The table below holds the surface energy, mean nearest-neighbour distance, ionisation energy and band gap for 6 films with (110) faces. All values are computed with r2SCAN in the unnamed code.

```
crystal       crystal structure    film  surface energy (J/m²)  mean nearest-neighbour distance (Å)  ionisation energy (eV)  band gap (eV)
Mg2Ge(110)         antifluorite   9.0 Å                  0.862                                 2.71                     3.9            0.6
Mg2C(110)          antifluorite  15.3 Å                  1.496                                 2.30                     4.1            0.9
BeSnAs2(110)              I-42d  11.9 Å                  0.844                                 2.34                     5.1            0.6
ZnS(110)            zinc blende   3.9 Å                  0.443                                 2.24                     6.3            3.3
ScTaO4(110)                P2/c   3.7 Å                  1.232                                 1.94                     7.2            4.2
TiO2(110)                rutile   6.5 Å                  0.510                                 1.85                     7.8            2.8
```

I see a tendency for crystals with a larger band gap to have a smaller mean nearest-neighbour distance, with some exceptions. Against this tendency, the mean nearest-neighbour distance of ZnS(110) (2.24 Å) is larger than that of TiO2(110) (1.85 Å), although ZnS(110) has a larger band gap (3.3 eV against 2.8 eV).